Calculations with PBEsol in VASP 6.6.1 supplied the minimum direct gap, mean nearest-neighbour distance and formation energy shown here for 14 crystals of space group R3.

| crystal | minimum direct gap (eV) | mean nearest-neighbour distance (Å) | formation energy (eV/atom) |
|---|---|---|---|
| Hg2Ge2N3Cl3 | 0.377 | 2.134 | -0.004 |
| Sc2AlInSe6 | 0.834 | 2.589 | -1.119 |
| Cd2Ge2N3Cl3 | 1.131 | 2.126 | -0.254 |
| MgHgGeSnO6 | 1.289 | 1.981 | -1.682 |
| Zn2Ge2N3Cl3 | 1.316 | 2.067 | -0.338 |
| ZrMn2GeO6 | 1.479 | 1.957 | -2.092 |
| K6TaNbSe8 | 1.824 | 2.739 | -1.069 |
| LiNb2AgO6 | 2.101 | 1.961 | -2.290 |
| Al4GaIn3O12 | 2.664 | 1.924 | -2.394 |
| Mg2VBO6 | 3.030 | 1.648 | -2.574 |
| SrHfC3N6 | 3.656 | 1.436 | -0.711 |
| B6PN5 | 3.770 | 1.610 | -0.874 |
| Li7SbO6 | 3.824 | 1.921 | -1.928 |
| YSc2AlO6 | 4.456 | 1.998 | -3.442 |

Mean nearest-neighbour distance and minimum direct gap tend to move in opposite directions here: where the mean nearest-neighbour distance is larger, the minimum direct gap is usually smaller. For YSc2AlO6 (mean nearest-neighbour distance 1.998 Å, minimum direct gap 4.456 eV) and Al4GaIn3O12 (mean nearest-neighbour distance 1.924 Å, minimum direct gap 2.664 eV), the tendency fails: the larger mean nearest-neighbour distance belongs to YSc2AlO6, yet its minimum direct gap is larger.